**Density and volume per atom in a set of crystals that contain boron**

This table gathers calculated density and volume per atom for 8 crystals that contain boron. The calculations were done in VASP with PBE. Note for the mean atomic mass: it comes from the formula alone, not from the calculations.

| crystal | structure | density (g/cm³) | mean atomic mass (u) | volume per atom (Å³) |
|---|---|---|---|---|
| BN | P6_3mc | 3.5 | 12.41 | 6.0 |
| B2N | P-3m1 | 3.0 | 11.88 | 6.6 |
| RuB4 | C2/m | 5.9 | 28.86 | 8.2 |
| BF | Cmcm | 2.5 | 14.90 | 9.8 |
| Al3BN2 | Cmmm | 3.0 | 19.96 | 11.1 |
| AgB2 | Cm | 6.3 | 43.16 | 11.3 |
| Ti3B4 | P6/mmm | 3.6 | 26.69 | 12.4 |
| BAs | Imm2 | 5.1 | 42.87 | 14.0 |

The volume per atom spans from 6.0 Å³ for BN to 14.0 Å³ for BAs. On the whole, the mean atomic mass goes up with the volume per atom: where the volume per atom is larger, the mean atomic mass tends to be higher too. Al3BN2 and RuB4 go against this. Although Al3BN2 has the larger volume per atom of the two, 11.1 Å³ against 8.2 Å³, its mean atomic mass is lower, 19.96 u against 28.86 u. Compare Al3BN2 and AgB2. Their volumes per atom are close, at 11.1 Å³ and 11.3 Å³, while the mean atomic mass is 19.96 u for Al3BN2 and 43.16 u for AgB2. Averaged over the 3 crystals that contain nitrogen, the volume per atom is 7.9 Å³. For the rest it is 11.1 Å³.